This table gives density, minimum optical phonon frequency and mean nearest-neighbour distance for 13 crystals that contain tellurium, all values calculated with LDA in CP2K 2026.2.

| crystal | density (g/cm³) | min. optical phonon at Γ (cm⁻¹) | mean nearest-neighbour distance (Å) |
|---|---|---|---|
| Bi2SbTe3 (P3m1) | 7.880 | 20 | 3.06 |
| SnBiSbTe4 (I-4m2) | 6.858 | −76 | 3.05 |
| SnSb2Te2Se2 (R-3m) | 6.719 | 37 | 2.94 |
| Sn4TeSe2S (Pmmm) | 6.300 | −86 | 2.91 |
| AsTeI (P3m1) | 5.986 | 82 | 2.86 |
| Pb4TeSeS2 (P3m1) | 6.691 | 22 | 2.80 |
| InTe (R3m) | 5.878 | 34 | 2.79 |
| Sc2TeSe2 (R3m) | 5.180 | 63 | 2.70 |
| TeSe (P3_221) | 6.256 | 44 | 2.69 |
| ZnCdTe2 (P3m1) | 5.921 | 34 | 2.66 |
| CdHg2Te2S (P3m1) | 7.245 | 17 | 2.66 |
| CdHgTeS (Pmm2) | 6.790 | 26 | 2.61 |
| Mo2TeSeS2 (P3m1) | 6.618 | 32 | 2.49 |

The density broadly runs against the minimum optical phonon frequency: crystals whose minimum optical phonon frequency is higher mostly have a lower density. CdHgTeS departs from this: its minimum optical phonon frequency is higher than that of Sn4TeSe2S (26 cm⁻¹ against −86 cm⁻¹), yet its density is higher (6.790 g/cm³ against 6.300 g/cm³). TeSe and InTe also depart from the tendency: TeSe has the higher minimum optical phonon frequency (44 cm⁻¹ against 34 cm⁻¹), yet its density is higher (6.256 g/cm³ against 5.878 g/cm³). Among these crystals the density is highest for Bi2SbTe3 (7.880 g/cm³) and lowest for Sc2TeSe2 (5.180 g/cm³). For the 3 crystals that contain antimony, the mean density is 7.152 g/cm³, against 6.287 g/cm³ for the others. The table reports imaginary phonon frequencies with a negative sign. A structure with such a frequency is not stable in the form considered.